### Band gap and lattice parameter a for a set of crystals of space group P4/nmm that contain oxygen

Table contents: band gap and lattice parameter a of 10 crystals of space group P4/nmm that contain oxygen, from rVV10 calculations performed with the unnamed plane-wave code.

| crystal | band gap (eV) | a (Å) |
|---|---|---|
| GeO | 1.176 | 3.65 |
| CuSnO2 | 0.000 | 3.86 |
| CuO | 0.000 | 3.87 |
| ZnCuSn2O4 | 0.000 | 3.89 |
| SnO | 0.377 | 3.89 |
| ZnSnO2 | 1.315 | 3.92 |
| BiBrO | 2.049 | 3.98 |
| ZnO | 0.000 | 4.00 |
| AgPbBrO | 0.000 | 4.03 |
| CdSnO2 | 1.054 | 4.09 |

Band gap varies independently of lattice parameter a across the listed crystals, as far as the table shows. Mean band gap: 0.000 eV for the 3 crystals that contain copper, 0.853 eV for the rest.